# Longitudinal speed of sound and effective electron mass of crystals that contain hafnium

In the table that follows, each of 11 crystals that contain hafnium is listed with its longitudinal speed of sound and effective electron mass, as calculated in VASP 6.6.1 with PBEsol.

\begin{tabular}{lrrr}
\hline
crystal & structure & longitudinal speed of sound (km/s) & electron mass (mₑ) \\
\hline
HfSiSn2O8 & Cmm2 & 7.19 & 0.312 \\
CaHf2PbO6 & P4/mmm & 5.83 & 0.623 \\
HfGeO3 & cubic perovskite & 6.24 & 0.273 \\
Ba2ZrHfO6 & Fm-3m & 6.47 & 0.466 \\
HfGeO4 & I4\_1/a & 6.57 & 0.736 \\
HfGeSn2O8 & P2/m & 6.81 & 0.248 \\
HfSnO3 & cubic perovskite & 5.98 & 0.239 \\
HfGeO4 & Amm2 & 3.14 & 0.701 \\
HfSiGeSnO8 & Imm2 & 7.12 & 0.300 \\
HfCoBi & half-Heusler & 4.25 & 1.440 \\
HfTiSn2O8 & P-1 & 6.96 & 0.996 \\
\hline
\end{tabular}

The effective electron mass ranges from 0.239 mₑ for HfSnO3 up to 1.440 mₑ for HfCoBi. If we compare the longitudinal speed of sound with the effective electron mass, no clear pattern emerges from these crystals.

It should be kept in mind that such calculations cannot tell us whether every one of these crystals can be made. Some are known only on paper.